### Formation energy and minimum direct gap across a set of crystals that contain tantalum

We calculated the formation energy and minimum direct gap of 11 crystals that contain tantalum with PBEsol, running the calculations in VASP. The table gathers the results. Unlike the other values, the mean atomic mass is simply worked out from the formula of each crystal.

| crystal | mean atomic mass (u) | formation energy (eV/atom) | minimum direct gap (eV) |
|---|---|---|---|
| Mg4Ta2Se9 (P-3c1) | 77.99 | -0.8829 | 0.44 |
| LiTaS3 (R3c) | 56.81 | -0.9975 | 0.57 |
| TaNbS5 (Pmm2) | 62.02 | -0.6585 | 0.88 |
| TaAgN2 (R-3m) | 79.21 | -0.3687 | 1.39 |
| TaAgO3 (Fd-3m) | 67.36 | -1.9722 | 1.43 |
| TaPb2BiO6 (I4/m) | 90.03 | -1.7792 | 1.79 |
| Ba2TaInO6 (P4/mmm) | 66.64 | -2.7114 | 1.95 |
| KLaScTaO6 (P4mm) | 49.99 | -3.1887 | 1.97 |
| TaAlO4 (P2_1) | 45.32 | -2.9489 | 3.06 |
| NaLiTa2Ge2O10 (C2) | 43.57 | -2.3694 | 3.39 |
| Lu3Y3Ta2O14 (C2) | 62.61 | -3.4892 | 3.56 |

A crystal with a higher formation energy will, more often than not, have a smaller minimum direct gap. TaAgN2 and Mg4Ta2Se9 run against this tendency. TaAgN2 has the higher formation energy of the two (-0.3687 eV/atom and -0.8829 eV/atom), while its minimum direct gap is larger (1.39 eV and 0.44 eV). For minimum direct gap, the table runs from 0.44 eV for Mg4Ta2Se9 up to 3.56 eV for Lu3Y3Ta2O14. Splitting the table helps here. Crystals that contain oxygen, 7 in all, average 2.45 eV in minimum direct gap, and the rest average 0.82 eV.